## Computed elastic constant C11, longitudinal speed of sound and formation energy for crystals that contain cadmium

Below are 15 crystals that contain cadmium. The columns give their elastic constant C11, longitudinal speed of sound and formation energy. These values come from LDA calculations in GPAW.

| crystal | C11 (GPa) | longitudinal speed of sound (km/s) | formation energy (eV/atom) |
|---|---|---|---|
| YCdPb (half-Heusler) | 69.02 | 2.9 | -0.24 |
| HgCdSe2 (P-4m2) | 84.40 | 3.3 | -0.38 |
| CdPb2Se3 (P-3m1) | 96.88 | 3.5 | -0.49 |
| Cd2TeSe (P3m1) | 73.30 | 3.5 | -0.43 |
| AlInCdSe4 (I-4) | 54.32 | 3.5 | -0.66 |
| CdSe (wurtzite) | 81.06 | 3.7 | -0.54 |
| MgCd2Te2S (I-4m2) | 76.57 | 3.7 | -0.60 |
| CdHgS2 (P-4m2) | 97.80 | 3.8 | -0.49 |
| Al2CdSe4 (I-4) | 59.22 | 3.9 | -0.78 |
| BeCd2Te2S (I-4m2) | 93.29 | 4.0 | -0.43 |
| Cd3Ni (Cu3Au type) | 141.50 | 4.0 | 0.05 |
| BeCd2Se3 (I-4m2) | 97.53 | 4.1 | -0.57 |
| ZnCdSeS (P3m1) | 93.37 | 4.3 | -0.68 |
| Cd2SnS3 (P-3m1) | 129.50 | 4.6 | -0.59 |
| ZnCdO2 (P-4m2) | 186.73 | 5.1 | -1.42 |

Crystals with a higher longitudinal speed of sound mostly have a higher elastic constant C11 as well. This is a tendency, not a strict rule. An exception: Al2CdSe4 has a longitudinal speed of sound of 3.9 km/s, above the 3.3 km/s of HgCdSe2. Its elastic constant C11, 59.22 GPa, is lower than the 84.40 GPa of HgCdSe2. ZnCdSeS and CdHgS2 likewise go against the tendency. The longitudinal speed of sound of ZnCdSeS (4.3 km/s) is higher than that of CdHgS2 (3.8 km/s). Even so, the elastic constant C11 of ZnCdSeS (93.37 GPa) is lower than that of CdHgS2 (97.80 GPa). The highest elastic constant C11 belongs to ZnCdO2, with 186.73 GPa. The lowest belongs to AlInCdSe4, with 54.32 GPa.

These results do not tell us whether every crystal here can be made. Some of them exist only on paper.